Films that contain oxygen: calculated work function, band gap and surface energy

Here we look at 14 films that contain oxygen. Their work function, band gap and surface energy, given in the table, come from calculations with PBE carried out in Quantum ESPRESSO 7.5.

| crystal | crystal structure | film | work function (eV) | band gap (eV) | surface energy (J/m²) |
|---|---|---|---|---|---|
| CuO(101) | P4_2/mmc | 10.2 Å | 5.418 | 0.00 | 0.6 |
| TiIrO4(100) | I-4m2 | 7.7 Å | 5.818 | 0.00 | 0.6 |
| TiTaO4(100) | I-4m2 | 5.9 Å | 3.459 | 0.00 | 0.8 |
| LiTiO2(110) | P4/mmm | 6.3 Å | 2.306 | 0.00 | 0.8 |
| LiLaVO4(100) | P4/nmm | 5.7 Å | 2.694 | 0.00 | 0.8 |
| Ag3O4(010) | P2_1/c | 4.6 Å | 6.373 | 0.00 | 0.9 |
| MgPtO2(11-20) | R-3m | 4.5 Å | 4.433 | 0.00 | 0.9 |
| CrO2(100) | P4_2/mnm | 6.7 Å | 6.109 | 0.00 | 0.9 |
| Sr2TiNbO6(100) | I4/m | 5.6 Å | 2.860 | 0.00 | 1.0 |
| ZnCd3O4(010) | C2/m | 8.2 Å | 4.880 | 0.00 | 1.1 |
| InAgO2(10-10) | R-3m | 3.9 Å | 5.671 | 0.00 | 1.2 |
| CoAgO2(11-20) | P6_3/mmc | 4.3 Å | 4.624 | 0.00 | 1.3 |
| MnO2(001) | rutile | 5.8 Å | 5.777 | 0.00 | 1.4 |
| Ti2O(11-20) | CdI2 type | 8.9 Å | 3.181 | 0.00 | 2.1 |

The surface energy does not follow the work function in any obvious way here. Compare TiIrO4(100) and MnO2(001). Their work function is almost equal (5.818 eV and 5.777 eV), while the surface energy is 0.6 J/m² for the first and 1.4 J/m² for the second.